The table lists the calculated elastic constant C13 and elastic constant C33 of 7 crystals of space group I4/m, obtained at the PBEsol level with the unnamed code.

```
crystal,C13 (GPa),C33 (GPa)
ZrTi4N5,132,602
ThAl4C4,82,384
Sr2AgSbO6,79,168
Sr4CaO5,50,188
ZrO2,46,196
Sr5TeSe4,14,101
In2TeS4,8,85
```

No crystal in the table exceeded the elastic constant C33 of ZrTi4N5, which came to 602 GPa, and none fell below the 85 GPa of In2TeS4. Broadly, the crystals with the higher elastic constants C33 were also those with the higher elastic constants C13.

One exception was ZrO2 compared with Sr2AgSbO6. Its elastic constant C33 was higher, at 196 GPa versus 168 GPa, but its elastic constant C13, at 46 GPa, was lower than the 79 GPa of Sr2AgSbO6. The mean elastic constant C33 was 152 GPa for the 3 crystals that contain strontium and 317 GPa for the remainder.